Calculated maximum atomic spin moment and density of states near the Fermi level of point defects in crystals that contain nickel

The maximum atomic spin moment and density of states near the Fermi level of 9 point defects in crystals that contain nickel were calculated with PBEsol in VASP, and the results are collected in the following table.

| crystal | crystal structure | defect | max. spin moment of an atom (μB) | DOS within 0.4 eV of the Fermi level (states/eV per atom) |
|---|---|---|---|---|
| Al2NiO4 | spinel | Ni vacancy, cell of 27 atoms | 1.81 | 0.295 |
| SrNiO2 | Cmcm | 25% Fe | 2.60 | 0.378 |
| ZnNi | P4/mmm | 6.25% Fe | 2.06 | 0.438 |
| Fe3NiB2 | Cmcm | Ag-doped, cell of 24 atoms | 1.94 | 0.813 |
| MnFe2Ni5 | C222 | Ni vacancy (site 1 of 4), cell of 31 atoms | 3.11 | 1.066 |
| Co3Ni3Pt2 | P4mm | 8.33% Zn | 1.79 | 1.214 |
| NiRu2 | P-3m1 | 5.56% Co | 0.46 | 1.324 |
| Ni3Pt4 | Cm | 16.7% Ag | 0.71 | 1.393 |
| Ni | fcc | Cd-doped, cell of 27 atoms | 0.65 | 1.506 |

Density of states near the Fermi level and maximum atomic spin moment are negatively correlated in this set: crystals whose density of states near the Fermi level is higher mostly have a smaller maximum atomic spin moment. The trend does not hold for the Ni vacancy in MnFe2Ni5 and the Ni vacancy in Al2NiO4. Although the density of states near the Fermi level of the Ni vacancy in MnFe2Ni5, 1.066 states/eV per atom, is higher than that of the Ni vacancy in Al2NiO4, 0.295 states/eV per atom, the maximum atomic spin moment of the Ni vacancy in MnFe2Ni5 (3.11 μB) is larger than that of the Ni vacancy in Al2NiO4 (1.81 μB).